With HSE06 in VASP, the minimum direct gaps were calculated for 19 crystals of space group R-3c. The table collects the results. The geometries come from an earlier relaxation with PBE. No calculation is needed for the mean atomic mass, which follows from the formula alone.

\begin{tabular}{lrr}
\hline
crystal & mean atomic mass (u) & minimum direct gap (eV) \\
\hline
In2O3 & 55.53 & 2.5 \\
Cs6Cl4O & 86.84 & 3.1 \\
GaBiO3 & 65.34 & 3.5 \\
AlBiO3 & 56.79 & 3.7 \\
Al2S3 & 30.03 & 3.7 \\
Ga2O3 & 37.49 & 4.3 \\
YCrO3 & 37.78 & 4.6 \\
LuCrO3 & 54.99 & 4.6 \\
CoCO3 & 23.79 & 4.8 \\
LaGaO3 & 51.33 & 5.2 \\
LaAlO3 & 42.78 & 5.6 \\
Sc2O3 & 27.58 & 6.1 \\
Y2O3 & 45.16 & 6.1 \\
InF3 & 42.95 & 6.2 \\
YAlO3 & 32.78 & 6.8 \\
GaF3 & 31.68 & 7.1 \\
Al2O3 & 20.39 & 7.7 \\
ScF3 & 25.49 & 8.7 \\
AlF3 & 20.99 & 9.9 \\
\hline
\end{tabular}

As a tendency, mean atomic mass drops as minimum direct gap grows. Entries with a larger minimum direct gap generally show a lower mean atomic mass. Not every pair follows this. Y2O3 has a larger minimum direct gap than Al2S3, 6.1 eV against 3.7 eV, yet its mean atomic mass is higher: 45.16 u against 30.03 u.

In the comparison of InF3 with CoCO3, the tendency breaks down as well. The minimum direct gap is larger for InF3 (6.2 eV) than for CoCO3 (4.8 eV), but the mean atomic mass of InF3, 42.95 u, is higher than the 23.79 u found for CoCO3. Of all entries, AlF3 has the largest minimum direct gap (9.9 eV) and In2O3 the smallest (2.5 eV).